Band gap and net spin moment per atom across crystals that contain sodium

Computed with LAK (VASP): band gap and net spin moment per atom for 9 crystals that contain sodium. The structures were relaxed with PBEsol beforehand.

| crystal | structure | band gap (eV) | net moment per atom (μB) |
|---|---|---|---|
| KNaNiF4 | I4mm | 2.9 | 0.29 |
| NaLa2FeO6 | R-3 | 1.5 | 0.30 |
| Na2NiO2 | I4/mmm | 1.2 | 0.40 |
| Na2Mn2SbAs | P4mm | 0.7 | 0.00 |
| NaVCuO4 | Cmcm | 0.6 | 0.14 |
| Na4IrRuO6 | C2 | 0.4 | 0.25 |
| Na2Mn2CS | P4mm | 0.0 | 0.65 |
| NaTiSe2 | R-3m | 0.0 | 0.25 |
| Na2HfVO4 | P4/mmm | 0.0 | 0.31 |

Here the band gap and the net spin moment per atom look unrelated.